## Exercise on crystals that contain oxygen: shear modulus and Poisson's ratio

The table below lists the shear modulus and Poisson's ratio of 16 crystals that contain oxygen, all calculated with r2SCAN+rVV10 in VASP.

```
crystal,shear modulus (GPa),Poisson's ratio
KTaO3 (cubic perovskite),137,0.24
SnPb3O6 (R3),26,0.29
Ge3SnO6 (R3),26,0.29
NiH2O2 (P-3m1),48,0.25
SrTi2PbO6 (Fm-3m),114,0.25
CaH2O2 (P-3m1),26,0.26
Ba2ZrPbO6 (I4/m),71,0.29
SnO2 (fluorite),75,0.36
MgH2O2 (P-3m1),48,0.20
ZrO2 (fluorite),117,0.30
CdO (rock salt),55,0.34
W3MoO8 (P-6m2),68,0.26
MnH2O2 (P-3m1),37,0.26
Ba2ScGaO4F2 (I4/mmm),81,0.25
SnO (Pmn2_1),15,0.21
CO2 (P4_2/mnm),6,0.29
```

The shear modulus ranges from 6 GPa for CO2 to 137 GPa for KTaO3. The shear modulus does not follow the Poisson's ratio in any recognisable way in this set.

Keep in mind that these calculations say nothing about whether every one of these crystals can actually be made. Some are known only from calculations.